Collected here are 9 point defects in crystals that contain germanium together with their distance to the site's neighbours, change in volume per atom and maximum gap near the Fermi level, as calculated in VASP with PBEsol.

```
crystal     crystal structure                      defect  mean distance to neighbours (Å)  change in volume (%)  max. gap near the Fermi level (eV)
Si3Ge                   P-4m2  As-doped, cell of 32 atoms                            2.428                 -0.31                                0.27
Ge3N4                  P6_3/m   S-doped, cell of 28 atoms                            2.250                  5.50                                1.38
Si2GeSn3N8                 Pm  Bi-doped, cell of 28 atoms                            2.158                  0.68                                0.35
SiGe4SnN8                C2/m  Sb-doped, cell of 28 atoms                            2.087                  3.67                                0.43
HfSiGeSnO8               Imm2  Sb-doped, cell of 48 atoms                            2.076                  0.83                                1.47
Mg2GeSnN4                  Pc                      25% Cu                            2.057                 -1.36                                0.77
Si3Ge2SnN8                 C2  Ga-doped, cell of 28 atoms                            1.908                  2.13                                2.08
SiGe5N8                    Pm                      10% Al                            1.855                  0.35                                2.62
KAlGeO4                  P31c                    16.7% Si                            1.639                  0.00                                3.67
```

On the whole, the maximum gap near the Fermi level is smaller where the distance to the site's neighbours is larger, although the rule is not strict. Not every pair fits, however. Compared with Sb-doped SiGe4SnN8, S-doped Ge3N4 has the larger distance to the site's neighbours, 2.250 Å against 2.087 Å, and still its maximum gap near the Fermi level of 1.38 eV is larger than the 0.43 eV of Sb-doped SiGe4SnN8. Of the crystals in the table, KAlGeO4 with 16.7% Si has the largest maximum gap near the Fermi level, at 3.67 eV, while As-doped Si3Ge has the smallest, at 0.27 eV.